For 14 crystals that contain tellurium, we calculated the volume per atom and density with PBE, using VASP. The results are collected in the following table. Keep in mind that the mean atomic mass comes from the chemical formula, not from the calculations.

| crystal | mean atomic mass (u) | volume per atom (Å³) | density (g/cm³) |
|---|---|---|---|
| Hf2W2TeS (P-4m2) | 147 | 20.8 | 11.74 |
| Bi2Te5 (P-62m) | 151 | 33.5 | 7.49 |
| PtTeS3 (cubic perovskite) | 84 | 20.8 | 6.68 |
| Te3Se (Cm) | 115 | 28.8 | 6.66 |
| Sn2TeSe (R-3m) | 111 | 30.2 | 6.11 |
| Sc2TiTe3 (P-3m1) | 87 | 24.6 | 5.85 |
| InTe4 (P4/mmm) | 125 | 36.5 | 5.69 |
| BaTe (Cmcm) | 132 | 42.0 | 5.24 |
| Be3Te4 (P6_3/m) | 77 | 27.8 | 4.58 |
| Be3Te2 (Pm-3m) | 56 | 22.0 | 4.27 |
| Be5Te2 (P1) | 43 | 17.5 | 4.07 |
| Mg3ZnTe4 (P3m1) | 81 | 33.2 | 4.05 |
| Sr2BeTe3 (P3m1) | 95 | 40.4 | 3.89 |
| Mg7Te (P6_3/mmc) | 37 | 23.8 | 2.60 |

The highest density in the table belongs to Hf2W2TeS, with 11.74 g/cm³, and the lowest to Mg7Te, with 2.60 g/cm³. In most cases, the crystal with the higher density also has the higher mean atomic mass. This does not hold for PtTeS3 and BaTe. The density of PtTeS3 is higher (6.68 g/cm³ against 5.24 g/cm³), but its mean atomic mass of 84 u is lower than the 132 u of BaTe. For BaTe the atoms are heavier than for PtTeS3, yet the density is lower. The volume per atom explains this: 42.0 Å³ for BaTe against 20.8 Å³ for PtTeS3. Density is mass over volume per atom, so the larger volume wins.